For 13 films that contain copper we calculated the electron affinity and band gap with LDA in CP2K 2026.2, and the table collects the results. Before any of this, the structures had already been relaxed with PBEsol.

\begin{tabular}{lrrrr}
\hline
crystal & crystal structure & film & electron affinity (eV) & band gap (eV) \\
\hline
InCuTe2(110) & I-42d & 6.5 Å & 4.72 & 0.260 \\
Cu2BrCl(010) & Pmc2\_1 & 13.2 Å & 4.40 & 0.987 \\
AlInCu2O4(10-10) & P-3m1 & 13.3 Å & 4.96 & 0.328 \\
Cu2O(111) & Pn-3m & 7.3 Å & 4.69 & 0.609 \\
GaCuSeS(010) & Cc & 15.4 Å & 4.43 & 0.820 \\
InCu3O2(100) & P2 & 4.5 Å & 5.09 & 0.182 \\
InCuO2(11-20) & P6\_3/mmc & 5.0 Å & 4.74 & 0.256 \\
La2YCu3O6(110) & C2/m & 10.8 Å & 1.90 & 2.311 \\
CuH(11-20) & wurtzite & 4.2 Å & 4.18 & 0.821 \\
InCuSe2(110) & I-42d & 4.1 Å & 4.21 & 1.275 \\
ScIn2Cu3O6(010) & C2/m & 4.9 Å & 4.29 & 0.682 \\
Cu2GeSe3(010) & Cc & 11.8 Å & 4.81 & 0.172 \\
GaInCu2O4(11-20) & P-3m1 & 4.7 Å & 4.78 & 0.264 \\
\hline
\end{tabular}

As a rough pattern, crystals with a larger band gap tend to have a smaller electron affinity, though not every pair follows it. AlInCu2O4(10-10) and InCuO2(11-20) go against the trend. AlInCu2O4(10-10) has the larger band gap of the two (0.328 eV versus 0.256 eV), but its electron affinity of 4.96 eV is larger than the 4.74 eV we get for InCuO2(11-20).